Crystals that contain boron: calculated net spin moment per atom outside the frozen 4f shells and formation energy

Using VASP, I obtained the net spin moment per atom outside the frozen 4f shells and formation energy of 14 crystals that contain boron at the PBE level. These calculated values are listed in the table. Unlike the other columns, the mean atomic mass is not a result of the calculations but is fixed by the formula.

```
crystal	mean atomic mass (u)	net moment per atom, without frozen 4f (μB)	formation energy (eV/atom)
DyFeB4 (Pbam)	43.60	0.0	-0.619
Tm2Co3B6 (Cmmm)	52.68	0.0	-0.570
TmNiB4 (Pbam)	45.14	0.0	-0.562
DyNi12B6 (R-3m)	49.04	0.0	-0.391
Dy3Ni2Os6B6 (Fmmm)	106.54	0.0	-0.375
TbCo12B6 (R-3m)	49.00	0.4	-0.352
SmCo12B6 (R-3m)	48.55	0.4	-0.351
Dy2ErCo13B2 (P6/mmm)	71.11	0.8	-0.246
NdCo4B (P6/mmm)	65.13	0.6	-0.216
PrCo4B (P6/mmm)	64.58	0.6	-0.193
HoTmMnB2 (Pnma)	82.08	0.1	-0.101
Dy2Co17B3 (R-3m)	61.79	1.0	-0.079
Er2V17B3 (R-3m)	56.04	0.0	0.031
Pr2Mn6Fe11B3 (R-3m)	57.19	1.4	0.046
```

Crystals with a larger net spin moment per atom outside the frozen 4f shells tend to have a higher formation energy as well, although the trend is not strict. The trend breaks down for TbCo12B6 relative to Er2V17B3. Its net spin moment per atom outside the frozen 4f shells is larger, at 0.4 μB against 0.0 μB, but its formation energy is lower, at -0.352 eV/atom against 0.031 eV/atom.

A further exception is found for Dy2ErCo13B2 and HoTmMnB2: Dy2ErCo13B2 has the larger net spin moment per atom outside the frozen 4f shells (0.8 μB against 0.1 μB), yet its formation energy of -0.246 eV/atom is lower than the -0.101 eV/atom of HoTmMnB2. I find a mean formation energy of -0.443 eV/atom for the 3 crystals that contain nickel, and of -0.241 eV/atom for the rest. The formation energy ranges from -0.619 eV/atom for DyFeB4 to 0.046 eV/atom for Pr2Mn6Fe11B3.